Below, 12 point defects in crystals that contain selenium are compared by their change in volume per atom and distance to the site's neighbours, each calculated with PBE+D3 as implemented in CP2K 2026.2.

| crystal | crystal structure | defect | change in volume (%) | mean distance to neighbours (Å) |
|---|---|---|---|---|
| BiSbTe2Se | P2/m | 25% I | 3.408 | 3.26 |
| GaSbTeSe2 | R3m | Pb-doped, cell of 35 atoms | 0.330 | 3.05 |
| Sn2TeSeS2 | P3m1 | Bi-doped, −0.75% biaxial strain in the (0001) plane, cell of 24 atoms | 3.559 | 3.01 |
| GaInTeSe | R3m | 25% Pb | 4.431 | 2.90 |
| Sn4Se5S3 | Cm | 25% Bi | 1.924 | 2.86 |
| Sn2SeS3 | C2/m | 16.7% As | 1.185 | 2.78 |
| Bi2Sb2Se3S3 | Pm | 16.7% P | -0.828 | 2.70 |
| CdHgTeSe | R3m | Au-doped, cell of 28 atoms | -1.413 | 2.68 |
| GaInCu2Se4 | I-4 | Mg-doped, cell of 32 atoms | 2.505 | 2.59 |
| Cd2HgTe2Se | P3m1 | 12.5% As | -2.362 | 2.58 |
| Ge2Se3S | P3m1 | P-doped, cell of 24 atoms | -1.134 | 2.45 |
| Al2Se2BrCl | Pmm2 | S-doped, −1.2% biaxial strain in the (001) plane, cell of 24 atoms | 0.038 | 2.23 |

Of all entries, GaInTeSe with 25% Pb shows the largest change in volume per atom, 4.431 %, and Cd2HgTe2Se with 12.5% As the smallest, -2.362 %. The change in volume per atom and the distance to the site's neighbours tend to rise together, with a larger change in volume per atom generally accompanied by a larger distance to the site's neighbours. Not every crystal follows this pattern. Compare Mg-doped GaInCu2Se4 and Pb-doped GaSbTeSe2, whose change in volume per atom values are 2.505 % and 0.330 %, respectively. Although the change in volume per atom of Mg-doped GaInCu2Se4 is larger, its distance to the site's neighbours (2.59 Å) is smaller than that of Pb-doped GaSbTeSe2 (3.05 Å). Of the crystals in the table, 3 contain gallium. Their mean change in volume per atom is 2.422 %, against 0.486 % for the others.